# Results for arsenic-doped crystals that contain sulfur: change in volume per atom, distance to the site's neighbours, gap between filled and empty levels and maximum atomic spin moment

For 9 arsenic-doped crystals that contain sulfur, we calculated change in volume per atom, distance to the site's neighbours, gap between filled and empty levels and maximum atomic spin moment with PBE as implemented in the unnamed plane-wave code, and the results are collected below.

```
crystal     crystal structure                      defect  change in volume (%)  mean distance to neighbours (Å)  gap between filled and empty levels (eV)  max. spin moment of an atom (μB)
NaBiS2                   R-3m  As-doped, cell of 28 atoms                   0.7                            2.960                                     0.000                             0.228
Zr2Sn2SeS7                 Cm  As-doped, cell of 24 atoms                   2.7                            2.794                                     0.000                             0.332
Ca2CdHgS4                P3m1  As-doped, cell of 32 atoms                   1.0                            2.754                                     0.087                             0.385
MgS                 rock salt  As-doped, cell of 54 atoms                   0.8                            2.681                                     0.000                             0.307
MgCdS2                   P3m1  As-doped, cell of 36 atoms                   0.8                            2.611                                     0.000                             0.263
Hg3S2Cl2                I2_13  As-doped, cell of 28 atoms                   2.9                            2.542                                     0.306                             0.216
Al2S3                    P6_1  As-doped, cell of 30 atoms                   1.5                            2.530                                     0.626                             0.273
Ga4GeS8                  C2/m  As-doped, cell of 39 atoms                  −1.6                            2.505                                     0.241                             0.288
MnS                    Cmc2_1  As-doped, cell of 32 atoms                   0.2                            2.475                                     0.207                             3.866
```

On the whole, a crystal with a larger gap between filled and empty levels usually has a smaller distance to the site's neighbours. Look at As-doped Ca2CdHgS4 and As-doped MgCdS2 to see that the rule is not strict: As-doped Ca2CdHgS4 has a larger gap between filled and empty levels (0.087 eV against 0.000 eV), but a larger distance to the site's neighbours (2.754 Å against 2.611 Å). The same thing happens with As-doped Hg3S2Cl2 and As-doped MnS. Here As-doped Hg3S2Cl2 has the larger gap between filled and empty levels, 0.306 eV against 0.207 eV, yet its distance to the site's neighbours is larger: 2.542 Å for As-doped Hg3S2Cl2 and 2.475 Å for As-doped MnS.